The work function and surface energy of 7 films with (0001) faces that contain silicon were computed at the PBEsol level with GPAW. The table below collects the results.

```
crystal       crystal structure    film  work function (eV)  surface energy (J/m²)
MoSiSn(0001)             P3_212   7.0 Å                4.35                  1.507
AlMoSi(0001)             P3_212   8.8 Å                4.14                  2.296
MoSi2(0001)              P6_222   6.6 Å                4.28                  2.310
CrSi2(0001)              P6_222   8.4 Å                4.29                  2.146
TaSiGe(0001)             P3_212   4.4 Å                4.39                  2.064
NiSi2(0001)           CdI2 type  10.6 Å                5.43                  1.750
TaSi2(0001)              P6_222   8.7 Å                4.25                  2.594
```

TaSi2(0001) had the highest surface energy in the table (2.594 J/m²), and MoSiSn(0001) had the lowest surface energy (1.507 J/m²). Work function and surface energy tended to move in opposite directions: where the work function was larger, the surface energy was mostly lower. One exception was MoSi2(0001): its work function was larger than that of AlMoSi(0001) (4.28 eV against 4.14 eV), yet its surface energy was higher (2.310 J/m² against 2.296 J/m²). A similar work function did not mean a similar surface energy: CrSi2(0001) and TaSi2(0001) had 4.29 eV and 4.25 eV, yet 2.146 J/m² and 2.594 J/m².